# Calculated volumes per atom for crystals of three elements

This page collects the calculated volumes per atom of 9 crystals of three elements, obtained with PET-OMat-S in UPET. The mean atomic mass is not a calculated result but follows from the formula.

```
crystal	volume per atom (Å³)	mean atomic mass (u)
MgMnSe2 (P-4m2)	26.26	59.30
Al3InAs4 (P-43m)	24.90	61.93
ZrSnO3 (cubic perovskite)	14.53	51.59
Ga3PN2 (P3m1)	14.44	44.69
LaTaO4 (C2/c)	14.07	63.98
Ni2CuSn (Pm-3m)	13.43	74.91
NiPdSi (P6_3/mmc)	12.68	64.40
Hf3CN2 (P-3m1)	11.97	95.92
TaNb2C3 (P-6m2)	11.70	67.13
```

MgMnSe2 tops the table in volume per atom with 26.26 Å³, while TaNb2C3 is at the bottom with 11.70 Å³. On the whole, the mean atomic mass is lower where the volume per atom is larger. Compare MgMnSe2 and Ga3PN2: the volume per atom of MgMnSe2 is larger (26.26 Å³ against 14.44 Å³), but its mean atomic mass is higher (59.30 u against 44.69 u).